**Crystals that contain potassium, calculated elastic constant C44, Debye temperature and minimum optical phonon frequency**

Calculations with SevenNet-0+D3(BJ) in SevenNet were carried out for 11 crystals that contain potassium. The table lists the resulting elastic constant C44, Debye temperature and minimum optical phonon frequency.

```
crystal             C44 (GPa)  elastic Debye temperature (K)  min. optical phonon at Γ (cm⁻¹)
KLaSn2O6 (P4/mmm)       67.41                          482.2                               34
KLaZr2O6 (P4/mmm)       62.18                          527.8                              -77
KLiBi2O6 (R3)           53.25                          364.7                              125
K2BaMgP2O8 (P-3m1)      36.96                          478.2                               61
RbKMnF4 (I4mm)          14.26                          298.1                               77
K2PdF6 (Fm-3m)          12.08                          228.3                               24
RbKS (P4/nmm)            8.04                          200.8                               51
KNa4LiSb2 (R-3m)         7.41                          191.8                               47
K3NaTe2O8 (P-3m1)        6.81                          243.9                              -40
KNa4AuSb2 (R-3m)         3.76                          129.7                               29
KNa4AgSb2 (R-3m)         2.72                          133.9                               36
```

- The upper end of the elastic constant C44 range was 67.41 GPa, for KLaSn2O6. The lower end was 2.72 GPa, for KNa4AgSb2.
- Crystals with a higher Debye temperature generally had a higher elastic constant C44 as well.
- The trend did not hold for K3NaTe2O8 compared with RbKS. Although K3NaTe2O8 had the higher Debye temperature (243.9 K versus 200.8 K), its elastic constant C44 (6.81 GPa) was lower than that of RbKS (8.04 GPa).
- The Debye temperature of KLaSn2O6 (482.2 K) was close to that of K2BaMgP2O8 (478.2 K), while the elastic constant C44 differed markedly, at 67.41 GPa and 36.96 GPa.
- Of the entries, 5 contain oxygen. Their mean elastic constant C44 was 45.32 GPa, against 8.04 GPa for the others.

For the phonon data in the table, a negative sign marked an imaginary frequency. A structure with such a mode was not stable in this form.